For 7 films with (0001) faces, the density of states near the Fermi level and maximum atomic spin moment given below were calculated at the LDA level using FLEUR MaX-R8.1. All calculations start from geometries previously relaxed with PBEsol.

| crystal | crystal structure | film | DOS within 0.2 eV of the Fermi level (states/eV per atom) | max. spin moment of an atom (μB) |
|---|---|---|---|---|
| Sm(0001) | hcp | 5.9 Å | 12.6 | 5.90 |
| LiFe6Ge4(0001) | R-3m | 19.1 Å | 0.8 | 1.82 |
| CoNiPt(0001) | – | 12 Å, Pt at the surface | 1.2 | 1.75 |
| Co2Ni3(0001) | – | 10 Å, Co at the surface | 1.4 | 1.71 |
| Co(0001) | P6_3/mmc | 6.0 Å | 1.2 | 1.65 |
| CoNiRu(0001) | – | 12 Å, Ru at the surface | 1.4 | 1.10 |
| Ni3Au2(0001) | – | 10 Å, Au at the surface | 1.3 | 0.67 |

Of all entries, the maximum atomic spin moment is largest for Sm(0001), at 5.90 μB, and smallest for Ni3Au2(0001), at 0.67 μB. For these crystals, maximum atomic spin moment and density of states near the Fermi level vary largely independently of one another. For the 4 crystals that contain nickel, the maximum atomic spin moment averages 1.31 μB. The remaining crystals average 3.12 μB.